Maximum zone-centre phonon frequency without LO shift and band gap for crystals that contain magnesium

This table holds calculated maximum zone-centre phonon frequency without LO shift and band gap for 12 crystals that contain magnesium. The calculations used HSE06 as implemented in the unnamed code. The mean atomic mass is not a calculated result. It follows from the formula.

| crystal | structure | max. phonon at Γ, no LO shift (cm⁻¹) | band gap (eV) | mean atomic mass (u) |
|---|---|---|---|---|
| MgSn2Sb2 | R-3m | 175.09 | 0.0 | 101 |
| MgZr3 | I4/mmm | 264.16 | 0.0 | 74 |
| MgSc3O | Pm-3m | 407.56 | 0.0 | 35 |
| Mg5ZnTe6 | P-31m | 294.53 | 0.5 | 79 |
| Mg2Si | antifluorite | 282.34 | 0.6 | 26 |
| MgCu2SiSe2S2 | Fmm2 | 482.46 | 2.4 | 50 |
| Mg4Te3S | Cm | 308.70 | 2.7 | 64 |
| Mg2AlCuSe4 | I-42m | 352.35 | 2.7 | 57 |
| Ba2MgS3 | P-3m1 | 296.02 | 2.9 | 66 |
| MgTe | zinc blende | 237.87 | 3.3 | 76 |
| MgSnO3 | R-3 | 650.76 | 4.6 | 38 |
| MgTiF6 | R-3 | 683.14 | 6.9 | 23 |

In most cases, the maximum zone-centre phonon frequency without LO shift is lower where the mean atomic mass is higher. One case against the trend: for Mg2AlCuSe4 the mean atomic mass is 57 u and the maximum zone-centre phonon frequency without LO shift is 352.35 cm⁻¹, for Mg2Si the mean atomic mass is 26 u and the maximum zone-centre phonon frequency without LO shift is 282.34 cm⁻¹. The higher mean atomic mass here comes with the higher maximum zone-centre phonon frequency without LO shift. Range of the maximum zone-centre phonon frequency without LO shift: from 175.09 cm⁻¹ for MgSn2Sb2 to 683.14 cm⁻¹ for MgTiF6.